We calculated the maximum zone-centre phonon frequency without LO shift and lattice parameter a for 10 crystals with the Heusler structure with PBEsol in VASP. The results are given in the table.

```
crystal  max. phonon at Γ, no LO shift (cm⁻¹)  a (Å)
AlNi2Mo                                 310.4   5.84
LiAl2Cu                                 429.8   5.99
HfGaNi2                                 197.3   5.99
MgAlIr2                                 367.9   6.05
LiAgPd2                                 337.1   6.17
Ta2GaMo                                 209.6   6.38
HfPt2Sn                                 142.0   6.57
LaInCu2                                 154.7   6.78
Ca2AuAs                                 194.5   7.15
La2MgTl                                 186.1   7.81
```

Crystals with a larger lattice parameter a mostly had a lower maximum zone-centre phonon frequency without LO shift, though the tendency was not strict. This did not hold for LiAgPd2 and HfGaNi2. Although the lattice parameter a was larger for LiAgPd2 (6.17 Å) than for HfGaNi2 (5.99 Å), the maximum zone-centre phonon frequency without LO shift of LiAgPd2 (337.1 cm⁻¹) was higher than that of HfGaNi2 (197.3 cm⁻¹). Reading down the column, we found the largest lattice parameter a for La2MgTl (7.81 Å) and the smallest lattice parameter a for AlNi2Mo (5.84 Å).